For 18 crystals that contain carbon, the shear modulus, mean nearest-neighbour distance, transverse speed of sound and longitudinal speed of sound given below were calculated with PET-OMAD-S using UPET 0.3.1.

\begin{tabular}{lrrrrr}
\hline
crystal & structure & shear modulus (GPa) & mean nearest-neighbour distance (Å) & transverse speed of sound (km/s) & longitudinal speed of sound (km/s) \\
\hline
Si4Ge3C & P-43m & 49.4 & 2.13 & 3.5 & 6.44 \\
Al2CS & P3m1 & 60.4 & 2.04 & 4.8 & 8.20 \\
Ta4BC & P4/mcc & 142.8 & 2.40 & 3.0 & 5.31 \\
Hf3TiCN3 & P4mm & 164.7 & 2.17 & 3.7 & 6.28 \\
ZrTa3C4 & Pm-3m & 157.5 & 2.24 & 3.5 & 6.27 \\
Zr4HfCN4 & Imm2 & 141.0 & 2.26 & 4.1 & 7.03 \\
Si3GeSnC3 & C2 & 96.5 & 1.99 & 4.5 & 7.65 \\
Zr3HfC4 & Pm-3m & 143.1 & 2.33 & 4.2 & 7.11 \\
LiCuB2C2 & Imm2 & 79.0 & 1.75 & 4.5 & 8.21 \\
Si4GeSn2PbC4 & Cm & 29.3 & 2.06 & 2.3 & 4.16 \\
TaSi3Ge3C & P3m1 & 43.9 & 2.22 & 2.8 & 5.36 \\
Nb8C3N3 & C222 & 133.4 & 2.15 & 4.1 & 7.29 \\
TaVMoC2 & R3m & 109.4 & 2.10 & 3.2 & 6.23 \\
V4InC3 & P6\_3/mmc & 122.1 & 2.13 & 4.2 & 7.30 \\
TaNb5C6 & P-6m2 & 114.2 & 2.25 & 3.6 & 6.88 \\
W2C & CdI2 type & 114.5 & 2.12 & 2.6 & 5.22 \\
Nb3BC & Pmc2\_1 & 155.4 & 2.16 & 4.3 & 7.33 \\
Hf4SiC & Imma & 34.8 & 2.33 & 1.8 & 3.61 \\
\hline
\end{tabular}

The transverse speed of sound ranges from 1.8 km/s for Hf4SiC to 4.8 km/s for Al2CS. Longitudinal speed of sound and transverse speed of sound tend to rise together, a higher longitudinal speed of sound mostly going with a higher transverse speed of sound.

Si4Ge3C departs from this: its longitudinal speed of sound is higher than that of Hf3TiCN3 (6.44 km/s against 6.28 km/s), yet its transverse speed of sound is lower (3.5 km/s against 3.7 km/s). Averaged over the 5 crystals that contain silicon, the transverse speed of sound is 3.0 km/s, compared with 3.8 km/s for the rest.